Listed below are the bulk modulus and effective electron mass of 14 crystals that contain sulfur, as calculated with WC in SIESTA 5.4.2.

| crystal | structure | bulk modulus (GPa) | electron mass (mₑ) |
|---|---|---|---|
| CsLi3S2 | P-3m1 | 9 | 0.389 |
| Li8Se3S | Pm-3m | 35 | 0.375 |
| SnPbSeS | R3m | 58 | 0.363 |
| Li8SeS3 | Pm-3m | 37 | 0.361 |
| BaS2 | C2/c | 41 | 0.352 |
| MgS | wurtzite | 55 | 0.241 |
| MgZnS2 | P3m1 | 64 | 0.193 |
| CuAsS2 | P3m1 | 91 | 0.141 |
| Zn3CdSeS3 | P3m1 | 68 | 0.131 |
| AlInS3 | R3c | 87 | 0.129 |
| Zn6Te3Se2S | P31m | 66 | 0.116 |
| Zn3Cd2Se2S3 | R3m | 60 | 0.110 |
| Zn4TeSe2S | Pmm2 | 62 | 0.101 |
| ZnHgS2 | P6_3mc | 65 | 0.073 |

Of all entries, CuAsS2 has the highest bulk modulus (91 GPa) and CsLi3S2 the lowest (9 GPa). On the whole, effective electron mass and bulk modulus move in opposite directions: where the effective electron mass is larger, the bulk modulus tends to be lower. For CuAsS2 and Zn4TeSe2S the tendency is reversed: effective electron mass 0.141 mₑ against 0.101 mₑ, bulk modulus 91 GPa against 62 GPa, so CuAsS2 has the larger effective electron mass but the higher bulk modulus. Averaged over the 3 crystals that contain lithium, the bulk modulus is 27 GPa, against 65 GPa for the rest.